Table 1 lists the volume per atom and density of 9 crystals that contain titanium, calculated at the revPBE+D3(BJ) level with the unnamed code. Unlike the other columns, the mean atomic mass is obtained from the formula rather than from the calculations.

| crystal | volume per atom (Å³) | mean atomic mass (u) | density (g/cm³) |
|---|---|---|---|
| PbTiO3 (cubic perovskite) | 12.23 | 61 | 8.2 |
| TiCo (CsCl type) | 12.52 | 53 | 7.1 |
| TiNi (CsCl type) | 12.83 | 53 | 6.9 |
| BaTiO3 (cubic perovskite) | 12.74 | 47 | 6.1 |
| BaTiO3 (P4mm) | 12.94 | 47 | 6.0 |
| TiAl3 (I4/mmm) | 14.97 | 32 | 3.6 |
| TiN (rock salt) | 9.17 | 31 | 5.6 |
| TiC (rock salt) | 9.73 | 30 | 5.1 |
| TiO2 (P4_2/mnm) | 10.44 | 27 | 4.2 |

There is a clear tendency for the density to be higher in crystals whose mean atomic mass is higher. Exceptions do occur. TiAl3 has a higher mean atomic mass than TiC (32 u against 30 u), yet its density is lower (3.6 g/cm³ against 5.1 g/cm³). Although its atoms are heavier, TiAl3 is the less dense of the two because they take up more room: 14.97 Å³ per atom against 9.73 Å³ for TiC. Since density is mean atomic mass over volume per atom, the larger volume outweighs the higher mass.